The Young's modulus, Poisson's ratio and longitudinal speed of sound of crystals of two elements from calculation

We start with 14 crystals of two elements. Their Young's modulus, Poisson's ratio and longitudinal speed of sound were calculated with PET-OMat-S in UPET 0.3.1, and the table shows the results. The column with the mean atomic mass follows from the formula alone, not from the calculations.

```
crystal  structure  Young's modulus (GPa)  Poisson's ratio  longitudinal speed of sound (km/s)  mean atomic mass (u)
MoB2        P6/mmm                 392.59            0.267                                8.12                 39.19
Ru6W        I4/mmm                 367.30            0.286                                6.00                112.89
Mn4Al3      I4/mmm                 262.64            0.221                                7.12                 42.96
Ni2Pd        P-3m1                 202.60            0.319                                5.40                 74.60
Pd3Ir         C2/c                 189.34            0.338                                4.52                127.87
MnNi2       I4/mmm                 159.49            0.298                                5.11                 57.44
ZrO2      P4_2/nmc                 156.90            0.345                                6.46                 41.07
Si7Sn           Pm                 123.16            0.232                                6.96                 39.41
SnO      rock salt                  88.42            0.352                                4.63                 67.35
Nb6W          Fmmm                  70.04            0.436                                4.68                105.90
CoAu4         I4/m                  54.09            0.433                                3.10                169.36
ScCd2     I4_1/amd                  50.48            0.355                                3.49                 89.93
CdAu5        F-43m                  49.77            0.424                                2.94                182.88
Bi3As           Cm                  39.47            0.325                                2.55                175.47
```

If you sort the table by Young's modulus, you will find that a higher Young's modulus generally means a higher longitudinal speed of sound. Not every pair follows this pattern. Compare Ni2Pd and Si7Sn: Ni2Pd has the higher Young's modulus, 202.60 GPa to 123.16 GPa, and still its longitudinal speed of sound, 5.40 km/s, is lower than the 6.96 km/s of Si7Sn. At one end of the range is MoB2, whose Young's modulus is highest in the table at 392.59 GPa, and at the other end is Bi3As, whose Young's modulus is lowest, at 39.47 GPa.